For 8 crystals of two elements, the table gives the minimum optical phonon frequency, maximum zone-centre phonon frequency without LO shift and lattice thermal conductivity at 300 K as calculated with PET-OMat-S in UPET.

| crystal | structure | min. optical phonon at Γ (cm⁻¹) | max. phonon at Γ, no LO shift (cm⁻¹) | lattice thermal conductivity at 300 K (W/(m K)) |
|---|---|---|---|---|
| MgF2 | rutile | -37.4 | 491 | 17.8 |
| Ge3Sn | P-3m1 | 33.5 | 260 | 17.6 |
| HfS2 | Fd-3m | 44.1 | 326 | 4.1 |
| AlP | wurtzite | 102.9 | 428 | 80.1 |
| SrCl2 | fluorite | 126.8 | 171 | 2.0 |
| Mg3P2 | P-3m1 | 143.6 | 331 | 2.3 |
| RuS2 | Pa-3 | 153.8 | 416 | 29.5 |
| CO2 | P4_12_12 | 158.3 | 1225 | 40.1 |

- Most crystals that have a higher lattice thermal conductivity at 300 K also show a higher maximum zone-centre phonon frequency without LO shift.
- The tendency does not hold for Ge3Sn and Mg3P2. With 17.6 W/(m K) against 2.3 W/(m K), Ge3Sn has the higher lattice thermal conductivity at 300 K, yet its maximum zone-centre phonon frequency without LO shift (260 cm⁻¹) is lower than that of Mg3P2 (331 cm⁻¹).
- The lattice thermal conductivity at 300 K ranges from 2.0 W/(m K) for SrCl2 to 80.1 W/(m K) for AlP.

The table reports imaginary phonon frequencies with a minus sign, so a negative entry tells us that this form of the structure is not stable.